Below, bulk modulus, Young's modulus, Debye temperature and lattice parameter a for 10 crystals of space group P2_1 that contain silicon. All of it was calculated in UPET 0.3.1 at the PET-OMat-S level.

```
crystal	bulk modulus (GPa)	Young's modulus (GPa)	elastic Debye temperature (K)	a (Å)
CoRuSi2	203.4	245.6	516.97	4.5931
CoIrSi2	233.7	215.6	401.72	4.5949
NiRuSi2	211.3	242.5	513.96	4.5956
FePtSi2	196.8	159.0	346.00	4.6262
CoPdSi2	182.3	145.4	387.63	4.6339
TiMnSi2	138.2	183.7	533.11	4.7097
NiMoSi2	181.3	190.6	464.67	4.7404
CrMoSi2	185.1	246.4	545.12	4.7519
PdRuSi2	196.4	198.3	424.61	4.7837
Ru2SiGe	178.6	204.5	408.06	4.8050
```

The largest lattice parameter a belongs to Ru2SiGe, at 4.8050 Å, and the smallest lattice parameter a to CoRuSi2, at 4.5931 Å. Crystals with a larger lattice parameter a tend to have a lower bulk modulus, though not in every case. The trend fails for PdRuSi2 and TiMnSi2. PdRuSi2 leads in lattice parameter a, 4.7837 Å to 4.7097 Å, and yet its bulk modulus of 196.4 GPa is higher than the 138.2 GPa of TiMnSi2. Split the table: the 3 crystals that contain cobalt average 4.6073 Å in lattice parameter a, the remaining ones 4.7161 Å.